# Calculated maximum gap near the Fermi level and substitution energy for point defects in crystals that contain selenium

Below are the maximum gap near the Fermi level and substitution energy of 19 point defects in crystals that contain selenium. None of these values is measured: each was calculated with rev-vdW-DF2, using Quantum ESPRESSO.

| crystal | crystal structure | defect | max. gap near the Fermi level (eV) | substitution energy (eV) |
|---|---|---|---|---|
| ZrSe2 | CdI2 type | Sb-doped, cell of 27 atoms | 0.3 | 3.973 |
| Ga2SeS | P-6m2 | Bi-doped, cell of 32 atoms | 0.8 | 2.515 |
| MgIn2Se4 | R-3m | Ga-doped, cell of 28 atoms | 0.3 | 2.231 |
| W4SeS7 | P3m1 | As-doped, cell of 36 atoms | 0.6 | 2.139 |
| ZrHf3Se8 | P2/m | P-doped, cell of 24 atoms | 0.2 | 1.803 |
| WMoTe2Se2 | P-6m2 | Sb-doped, cell of 24 atoms | 0.5 | 1.573 |
| WSeS | P-6m2 | Cl-doped, cell of 24 atoms | 0.6 | 1.548 |
| Mo2Se3S | P3m1 | As-doped, cell of 24 atoms | 0.6 | 1.355 |
| Ge2SnTe2Se | P3m1 | As-doped, cell of 24 atoms | 0.3 | 0.862 |
| Mo4Te5Se3 | Pm | Br-doped, cell of 24 atoms | 0.5 | 0.803 |
| W2SeS3 | P3m1 | Cl-doped, cell of 24 atoms | 0.5 | 0.771 |
| WMoTe3Se | P3m1 | Br-doped, cell of 24 atoms | 0.4 | 0.760 |
| WMo3Te5Se3 | P3m1 | As-doped, cell of 36 atoms | 0.5 | 0.630 |
| SnSb2Te2Se2 | R3m | As-doped, cell of 28 atoms | 0.3 | 0.405 |
| SnSe2 | CdI2 type | Pd-doped, cell of 27 atoms | 0.4 | 0.184 |
| Mo2TeSeS2 | P3m1 | P-doped, cell of 24 atoms | 0.3 | -0.079 |
| Ge2SeS | Pmn2_1 | Al-doped, cell of 32 atoms | 0.7 | -0.114 |
| WMo3Se8 | Pmm2 | Ta-doped, cell of 24 atoms | 0.7 | -0.289 |
| GeSb2Se4 | R3m | Br-doped, cell of 28 atoms | 0.2 | -0.335 |

At the top of the range for substitution energy is Sb-doped ZrSe2, with 3.973 eV. At the bottom is Br-doped GeSb2Se4, with -0.335 eV. In this table there is no clear relation between the substitution energy and the maximum gap near the Fermi level. The 3 crystals that contain germanium have a mean substitution energy of 0.138 eV, compared with 1.270 eV for the others.